Selected films with (001) faces: calculated density of states near the Fermi level and work function

Listed below are 8 films with (001) faces with their density of states near the Fermi level and work function. All values were computed with rev-vdW-DF2 using CP2K. All calculations use structures previously relaxed with PBE.

<table>
<tr><th>crystal</th><th>crystal structure</th><th>film</th><th>DOS within 0.2 eV of the Fermi level (states/eV per atom)</th><th>work function (eV)</th></tr>
<tr><td>TiN(001)</td><td>rock salt</td><td>10.6 Å</td><td>0.4</td><td>3.17</td></tr>
<tr><td>PdSe2(001)</td><td>Pa-3</td><td>12.5 Å</td><td>0.5</td><td>5.09</td></tr>
<tr><td>PdGe(001)</td><td>Pnma</td><td>12.7 Å</td><td>0.5</td><td>4.60</td></tr>
<tr><td>TiVSi4(001)</td><td>P2/c</td><td>8.1 Å</td><td>0.6</td><td>4.46</td></tr>
<tr><td>PtW(001)</td><td>Pmma</td><td>10.0 Å</td><td>0.8</td><td>5.42</td></tr>
<tr><td>Ti2Pd3(001)</td><td>Cmcm</td><td>9.3 Å</td><td>1.0</td><td>4.34</td></tr>
<tr><td>Nb(001)</td><td>bcc</td><td>13.2 Å</td><td>1.1</td><td>3.75</td></tr>
<tr><td>IrRu(001)</td><td>Pmmn</td><td>19.0 Å</td><td>1.2</td><td>5.08</td></tr>
</table>

The work function does not follow the density of states near the Fermi level in any consistent way here. IrRu(001) has the highest density of states near the Fermi level in the table, 1.2 states/eV per atom. The lowest is that of TiN(001), 0.4 states/eV per atom.